Calculations with LAMMPS at the MEAM level supply the minimum optical phonon frequency and transverse speed of sound of the 6 crystals that contain cobalt assembled in the table.

| crystal | min. optical phonon at Γ (cm⁻¹) | transverse speed of sound (km/s) |
|---|---|---|
| MnFe2Co2 (Fmm2) | 45 | 2.8 |
| Co2Cu (P-3m1) | 110 | 2.8 |
| Co5Pd3 (Pm) | 97 | 3.1 |
| CoNi2 (CdI2 type) | 141 | 3.2 |
| CoNi3 (Cmmm) | 163 | 3.3 |
| CoNi (P4/mmm) | 231 | 3.3 |

On the whole, the minimum optical phonon frequency and the transverse speed of sound rise together: where the minimum optical phonon frequency is higher, the transverse speed of sound is usually higher too. One departure from the trend concerns Co2Cu and Co5Pd3. Although the minimum optical phonon frequency of Co2Cu is higher, at 110 cm⁻¹ compared with 97 cm⁻¹, its transverse speed of sound is lower, 2.8 km/s against 3.1 km/s.